**Calculated defect formation energy and density of states near the Fermi level in point defects in crystals that contain nickel**

Calculated defect formation energy and density of states near the Fermi level are given here for 12 point defects in crystals that contain nickel. The method is PBE, and the program is SIESTA 5.4.2.

```
crystal      crystal structure                                              defect  defect formation energy (eV)  DOS within 0.4 eV of the Fermi level (states/eV per atom)
Al6CoNi3Ru2               Cmmm   Al-on-Ni antisite (8-fold site), cell of 36 atoms                         1.424                                                      0.451
CoNiB2                    Amm2                        Co vacancy, cell of 23 atoms                         1.774                                                      0.455
NiPt3Si4                  I4mm         Pt vacancy (10-fold site), cell of 31 atoms                         2.527                                                      0.298
NiPtIr2Si4                  Pm                 Ir-on-Pt antisite, cell of 32 atoms                        −0.040                                                      0.246
FeNiSi4                   R-3m                 Si-on-Ni antisite, cell of 24 atoms                         2.127                                                      0.370
La2ZnNiSb4               P-4m2                        Zn vacancy, cell of 31 atoms                        −0.054                                                      0.467
NiPtSi                    P3m1         Ni vacancy (13-fold site), cell of 23 atoms                         1.053                                                      0.369
TiNiSi4                   R-3m  Ni-on-Si antisite (10-fold site), cell of 24 atoms                        −0.316                                                      0.380
CaNi2Si2                I4/mmm                        Ni vacancy, cell of 24 atoms                         1.731                                                      0.586
ZnNiCu2                 P4/mmm                 Zn-on-Ni antisite, cell of 32 atoms                         0.162                                                      0.346
TiCoNiSi6                 P3m1                    H interstitial, cell of 37 atoms                         0.357                                                      0.299
CoNi3Si8                 Pm-3m                        Ni vacancy, cell of 23 atoms                         2.459                                                      0.271
```

Of the crystals in the table, the Ni vacancy in CaNi2Si2 has the highest density of states near the Fermi level, at 0.586 states/eV per atom. The lowest density of states near the Fermi level belongs to the Ir-on-Pt antisite in NiPtIr2Si4, at 0.246 states/eV per atom. Across this table, knowing the density of states near the Fermi level of a crystal says little about its defect formation energy. Compare the Pt vacancy in NiPt3Si4 and the H interstitial in TiCoNiSi6. Their density of states near the Fermi level is almost equal: 0.298 states/eV per atom and 0.299 states/eV per atom. Their defect formation energy is not: 2.527 eV and 0.357 eV. Defect energies are given for neutral defects. The reference for exchanged atoms is the pure elements.